## Crystals of space group P-3m1, calculated maximum zone-centre phonon frequency without LO shift, minimum optical phonon frequency and mean nearest-neighbour distance

The following table contains calculated maximum zone-centre phonon frequency without LO shift, minimum optical phonon frequency and mean nearest-neighbour distance for 18 crystals of space group P-3m1. The calculations used optB88-vdW as implemented in CP2K.

| crystal | max. phonon at Γ, no LO shift (cm⁻¹) | min. optical phonon at Γ (cm⁻¹) | mean nearest-neighbour distance (Å) |
|---|---|---|---|
| Al2Ge2Te5 | 279 | -74.21 | 2.9024 |
| GeSn2Te2Se | 148 | -67.25 | 3.0787 |
| Ge2Sb2Te5 | 160 | -61.83 | 3.0456 |
| Ge3I4Br2 | 188 | -26.95 | 3.0112 |
| HfSnSe4 | 245 | 18.74 | 2.7255 |
| TiSnS4 | 354 | 19.25 | 2.5309 |
| HfSnS4 | 342 | 22.58 | 2.5867 |
| SnSeS | 304 | 27.70 | 2.6912 |
| PtSnTe4 | 154 | 29.35 | 2.9096 |
| PtSnS4 | 338 | 31.48 | 2.5218 |
| NbSnS4 | 358 | 32.21 | 2.5582 |
| CaLa2Sc | 145 | 37.45 | 3.5001 |
| Zr3HfSe8 | 249 | 56.62 | 2.6930 |
| SrCa2As2 | 214 | 95.86 | 2.9903 |
| Al3Pd2 | 318 | 128.60 | 2.5469 |
| Al3Ru2 | 352 | 143.00 | 2.5080 |
| YAl2Si2 | 369 | 146.15 | 2.5986 |
| TiTaN2 | 511 | 187.08 | 2.1805 |

The largest and smallest values of the mean nearest-neighbour distance are those of CaLa2Sc (3.5001 Å) and TiTaN2 (2.1805 Å). Crystals with a higher maximum zone-centre phonon frequency without LO shift generally have a smaller mean nearest-neighbour distance. Although YAl2Si2 has a higher maximum zone-centre phonon frequency without LO shift than PtSnS4 (369 cm⁻¹ and 338 cm⁻¹), its mean nearest-neighbour distance of 2.5986 Å is larger than the 2.5218 Å of PtSnS4. Imaginary phonon frequencies are listed in the table as negative numbers. Their presence shows that the structure, as given, is not stable.